Results for crystals that contain antimony: volume per atom and formation energy

For 8 crystals that contain antimony, the table gives the volume per atom and formation energy. The values come from calculations with rev-vdW-DF2, carried out in CP2K 2026.2.

\begin{tabular}{lrr}
\hline
crystal & volume per atom (Å³) & formation energy (eV/atom) \\
\hline
ScSb3Te3Se3 (R3m) & 29.74 & -0.506 \\
Ge2SbAsTe5 (P3m1) & 29.64 & -0.113 \\
Zn2SnSb2Te6 (R3m) & 33.11 & -0.178 \\
Ga5Sb2As3 (Cm) & 26.21 & -0.216 \\
In3GeSbSe7 (P3m1) & 26.09 & -0.414 \\
GaGe2SbSe5 (P3m1) & 24.11 & -0.319 \\
BiSbTe2Se (Imm2) & 32.01 & -0.086 \\
GaB3Sb4 (Amm2) & 21.36 & 0.430 \\
\hline
\end{tabular}

Sorting the crystals by formation energy leaves their volumes per atom without a recognizable pattern. Among these crystals, GaB3Sb4 reaches the highest formation energy. The crystal with the lowest formation energy is ScSb3Te3Se3. For the 4 crystals that contain selenium, the mean formation energy is −0.331 eV/atom. It is −0.019 eV/atom for all other crystals.